Calculated values of the maximum atomic spin moment and mean nearest-neighbour distance for 9 crystals that contain zirconium are summarized below. The calculations used r2SCAN as implemented in VASP 6.6.1. The calculations say nothing about whether all of these crystals can be made, and several of them exist so far only on paper.

```
crystal           structure  max. spin moment of an atom (μB)  mean nearest-neighbour distance (Å)
ZrTiFe2Pb2Bi2O12         C2                              4.04                               1.9962
ZrHfNbVO8               I-4                              1.83                               1.9558
Zr3VRuMoSi3              Pm                              1.80                               2.5992
ZrVF6                 Fm-3m                              2.65                               2.0230
Zr2TiAl                R-3m                              1.52                               2.9476
Zr2CoNi3Si4            C222                              1.03                               2.3757
Zr3V2MoSi3             Amm2                              1.71                               2.6257
Zr4CrN5                I4/m                              3.05                               2.2136
Zr3V2N5                Immm                              2.02                               2.2109
```

A larger mean nearest-neighbour distance is mostly accompanied by a smaller maximum atomic spin moment in this set, though not in every case. Compared with ZrHfNbVO8, Zr4CrN5 has a larger mean nearest-neighbour distance (2.2136 Å versus 1.9558 Å) but a maximum atomic spin moment that is larger (3.05 μB versus 1.83 μB), contrary to the general tendency.

The largest maximum atomic spin moment in the table belongs to ZrTiFe2Pb2Bi2O12 (4.04 μB), and the smallest to Zr2CoNi3Si4 (1.03 μB). A mean maximum atomic spin moment of 1.51 μB is found for the 3 crystals that contain silicon, compared with 2.52 μB for the rest. A similar mean nearest-neighbour distance does not imply a similar maximum atomic spin moment, as ZrTiFe2Pb2Bi2O12 and ZrVF6 show: 1.9962 Å and 2.0230 Å in mean nearest-neighbour distance, but 4.04 μB and 2.65 μB in maximum atomic spin moment.